Results for crystals of two elements: mean nearest-neighbour distance and density

The table lists the mean nearest-neighbour distance and density of 19 crystals of two elements, which we calculate with SevenNet-0 in SevenNet 0.13.0.

| crystal | structure | mean nearest-neighbour distance (Å) | density (g/cm³) |
|---|---|---|---|
| NbW2 | Fmmm | 2.728 | 15.134 |
| TaN | rock salt | 2.211 | 14.977 |
| IrRu3 | Pmm2 | 2.645 | 14.551 |
| MoB | I4_1/amd | 2.096 | 8.451 |
| RuSi | P2_13 | 2.493 | 8.276 |
| HfO2 | I4_1/amd | 2.070 | 8.186 |
| NbN | P-62m | 2.097 | 7.546 |
| Zr2N | rutile | 2.265 | 6.637 |
| MnN | rock salt | 2.062 | 6.530 |
| MnZn4 | Im-3m | 2.413 | 6.070 |
| PbBr2 | rutile | 3.063 | 5.070 |
| CuF2 | rutile | 1.965 | 4.853 |
| ZnAl | Pmma | 2.751 | 4.792 |
| ZrO2 | I4_1/amd | 2.099 | 4.571 |
| Si3Ge5 | R3m | 2.422 | 4.189 |
| GaP | R-3m | 2.314 | 3.967 |
| Si3Ge2 | C2/m | 2.388 | 3.535 |
| SrS2 | I4/mcm | 2.451 | 3.444 |
| Na3P | P6_3/mmc | 2.909 | 1.734 |

Among the crystals, PbBr2 reaches the largest mean nearest-neighbour distance with 3.063 Å, while CuF2 shows the smallest mean nearest-neighbour distance with 1.965 Å. Comparing the mean nearest-neighbour distance with the density, we see no consistent pattern. The mean nearest-neighbour distance barely separates NbW2 (2.728 Å) from ZnAl (2.751 Å), while the density does: 15.134 g/cm³ against 4.792 g/cm³.